# Crystals of three elements, density, Fermi velocity and mean nearest-neighbour distance

For 10 crystals of three elements, we calculated the density, Fermi velocity and mean nearest-neighbour distance with PBEsol, using Quantum ESPRESSO 7.5. The results are collected in the following table. Keep in mind that the mean atomic mass comes from the chemical formula, not from the calculations.

```json
[
  {"crystal": "TiCrN2 (P-6m2)", "mean atomic mass (u)": 32, "density (g/cm³)": 5.282, "mean Fermi velocity (×10⁵ m/s)": 2.5, "mean nearest-neighbour distance (Å)": 1.94},
  {"crystal": "Al2PN (P-3m1)", "mean atomic mass (u)": 25, "density (g/cm³)": 3.528, "mean Fermi velocity (×10⁵ m/s)": 10.0, "mean nearest-neighbour distance (Å)": 2.20},
  {"crystal": "TiAgPd2 (Heusler)", "mean atomic mass (u)": 92, "density (g/cm³)": 10.011, "mean Fermi velocity (×10⁵ m/s)": 3.4, "mean nearest-neighbour distance (Å)": 2.71},
  {"crystal": "SiPbSb2 (P3m1)", "mean atomic mass (u)": 120, "density (g/cm³)": 6.204, "mean Fermi velocity (×10⁵ m/s)": 6.9, "mean nearest-neighbour distance (Å)": 2.77},
  {"crystal": "CoCu2Pt (R3m)", "mean atomic mass (u)": 95, "density (g/cm³)": 12.864, "mean Fermi velocity (×10⁵ m/s)": 3.9, "mean nearest-neighbour distance (Å)": 2.52},
  {"crystal": "NiCuSn2 (P-3m1)", "mean atomic mass (u)": 90, "density (g/cm³)": 8.564, "mean Fermi velocity (×10⁵ m/s)": 8.6, "mean nearest-neighbour distance (Å)": 2.56},
  {"crystal": "Fe2RuPb (Heusler)", "mean atomic mass (u)": 105, "density (g/cm³)": 12.022, "mean Fermi velocity (×10⁵ m/s)": 2.9, "mean nearest-neighbour distance (Å)": 2.66},
  {"crystal": "Ni2SeO (P4/mmm)", "mean atomic mass (u)": 53, "density (g/cm³)": 7.314, "mean Fermi velocity (×10⁵ m/s)": 4.6, "mean nearest-neighbour distance (Å)": 2.27},
  {"crystal": "FeCo2Ge (Heusler)", "mean atomic mass (u)": 62, "density (g/cm³)": 9.085, "mean Fermi velocity (×10⁵ m/s)": 2.9, "mean nearest-neighbour distance (Å)": 2.45},
  {"crystal": "HfAgSn (half-Heusler)", "mean atomic mass (u)": 135, "density (g/cm³)": 9.411, "mean Fermi velocity (×10⁵ m/s)": 5.1, "mean nearest-neighbour distance (Å)": 2.85}
]
```

Of all crystals here, TiCrN2 comes out with the smallest mean nearest-neighbour distance, 1.94 Å. At the other end is HfAgSn, with 2.85 Å. Crystals with a higher mean atomic mass mostly have a larger mean nearest-neighbour distance as well. This does not hold for TiCrN2 and Al2PN. The mean atomic mass of TiCrN2 is higher (32 u against 25 u), but its mean nearest-neighbour distance of 1.94 Å is smaller than the 2.20 Å of Al2PN.